Elemental crystals: calculated Fermi velocity and density of states near the Fermi level

We report the Fermi velocity and density of states near the Fermi level of 16 elemental crystals, calculated at the LDA level with FLEUR MaX-R8.1. The geometries used here were obtained from earlier relaxations with r2SCAN.

```
crystal  structure  mean Fermi velocity (×10⁵ m/s)  DOS within 0.2 eV of the Fermi level (states/eV per atom)
W              bcc                             8.0                                                       0.48
Pt            R-3m                             3.5                                                       1.85
Rh            R-3m                             4.0                                                       1.53
Ir             fcc                             7.9                                                       0.92
Y              fcc                             3.3                                                       1.64
Ag             hcp                            13.4                                                       0.28
Ti          P6/mmm                             2.2                                                       1.04
Ru             bcc                             3.7                                                       1.96
Cd             hcp                            13.9                                                       0.23
W              fcc                             4.7                                                       1.30
Re             hcp                             5.6                                                       0.85
Sb        I4_1/amd                            14.0                                                       0.54
Pt          I4/mmm                             6.6                                                       1.12
Pt        P6_3/mmc                             3.4                                                       1.77
Nb             hcp                             4.7                                                       1.40
Al        P6_3/mmc                            12.7                                                       0.40
```

Ru shows the highest density of states near the Fermi level of the set (1.96 states/eV per atom). At the other end lies Cd, with 0.23 states/eV per atom. A higher Fermi velocity is, for the most part, accompanied by a lower density of states near the Fermi level. Comparing Rh with Ti illustrates a departure from the trend. With a Fermi velocity of 4.0 ×10⁵ m/s against 2.2 ×10⁵ m/s, Rh might be expected to follow the pattern, yet its density of states near the Fermi level of 1.53 states/eV per atom is higher than the 1.04 states/eV per atom found for Ti. Among the 3 crystals that contain platinum, the mean density of states near the Fermi level is 1.58 states/eV per atom. The remaining crystals have a mean of 0.97 states/eV per atom.